Collected below are the formation energy, volume per atom and density of states near the Fermi level of 13 crystals that contain aluminium, obtained from PBEsol calculations carried out with VASP.

```
crystal,structure,formation energy (eV/atom),volume per atom (Å³),DOS within 0.2 eV of the Fermi level (states/eV per atom)
AlCo2Ag3,P2/m,0.19,14.062,1.04
Zr4AlSn,P-6m2,-0.46,20.721,0.81
Al3Co2Rh,P4/mmm,-0.77,11.907,0.42
Mg2Al5,I4/mmm,0.00,17.708,0.39
LiAl2Ir,Heusler,-0.72,13.463,0.39
Al2CuRh2,P3m1,-0.49,14.751,0.37
AlInSb2N4,P-4m2,0.19,15.373,0.35
AlGaSbAs,C2/m,0.00,20.314,0.34
YAl2Si2,P-3m1,-0.41,19.626,0.32
Al3NiCuIr,P4mm,-0.62,12.674,0.23
CaAl6,Pm-3m,0.53,32.744,0.22
Al3Sb2N,I-4m2,-0.11,20.880,0.21
ZnAl2GeO6,P4/mmm,-1.02,10.388,0.20
```

The formation energy ranges from −1.02 eV/atom for ZnAl2GeO6 to 0.53 eV/atom for CaAl6. The table shows a general tendency for the volume per atom to rise with the formation energy, even if individual crystals depart from it.

Counter to this trend, the formation energy of AlCo2Ag3 (0.19 eV/atom) is higher than that of Zr4AlSn (−0.46 eV/atom), and yet the volume per atom of AlCo2Ag3 (14.062 Å³) is smaller than that of Zr4AlSn (20.721 Å³). A mean formation energy of 0.03 eV/atom holds for the 3 crystals that contain antimony, and one of −0.38 eV/atom for all other entries.